Calculations with r2SCAN, carried out in the unnamed plane-wave code, provide the maximum atomic spin moment and gap between filled and empty levels of the 10 point defects in crystals that contain yttrium listed in the table below. The crystal structures used in these calculations had previously been relaxed with PBEsol.

| crystal | crystal structure | defect | max. spin moment of an atom (μB) | gap between filled and empty levels (eV) |
|---|---|---|---|---|
| Y2TaNbO8 | C2 | middle pair of N dopants, cell of 24 atoms | 1.254 | 0.9 |
| LuYSi2O7 | C2 | Si vacancy, cell of 32 atoms | 0.893 | 1.3 |
| YNbO4 | P2/c | Nb vacancy, cell of 23 atoms | 0.883 | 0.0 |
| YAlIn2O6 | R3 | 25% Ce | 0.833 | 0.0 |
| LuYCl6 | – | Te-doped, sheet, cell of 32 atoms | 0.522 | 1.2 |
| Y6AlInN8 | C2/m | 6.25% C | 0.403 | 0.4 |
| YScSiO5 | C2 | middle pair of F dopants, cell of 32 atoms | 0.252 | 0.2 |
| YSc2InO6 | R3 | In interstitial, cell of 41 atoms | 0.081 | 0.8 |
| LaLuY2O6 | Pm | Hf-doped, cell of 30 atoms | 0.070 | 0.6 |
| La5YO9 | Cm | Li interstitial, cell of 31 atoms | 0.035 | 0.4 |

The 3 crystals that contain lutetium have a mean gap between filled and empty levels of 1.0 eV, against 0.4 eV for the remaining crystals. Within this table, the gap between filled and empty levels and the maximum atomic spin moment show no clear relation to each other.